**Band gap and formation energy in a set of crystals of 5 elements**

The table lists the band gap and formation energy of 9 crystals of 5 elements, calculated with optB86b-vdW in VASP.

| crystal | structure | band gap (eV) | formation energy (eV/atom) |
|---|---|---|---|
| Zn2AlAgSe2S2 | Fmm2 | 1.38 | −0.745 |
| Zn3PbTeSe2S | Pm | 1.17 | −0.501 |
| Al2Ga2Sb2PN | P2 | 0.00 | −0.172 |
| ReWMo2P4I4 | Pm | 0.00 | −0.067 |
| AlGaInBiSb4 | I-4 | 0.00 | 0.057 |
| TiSi2GeN4O2 | P1 | 2.61 | −1.479 |
| Zn3GeTeSe2S | Pm | 0.72 | −0.473 |
| Zn3HgTeSe2S | Pm | 0.00 | −0.472 |
| MgZn3TeSe2S | Pm | 0.56 | −0.743 |

As a tendency, the formation energy decreases as the band gap increases, so crystals with a larger band gap mostly show a lower formation energy. The tendency does not hold for Zn3PbTeSe2S and MgZn3TeSe2S. Although the band gap of Zn3PbTeSe2S is larger (1.17 eV against 0.56 eV), its formation energy is higher (−0.501 eV/atom against −0.743 eV/atom).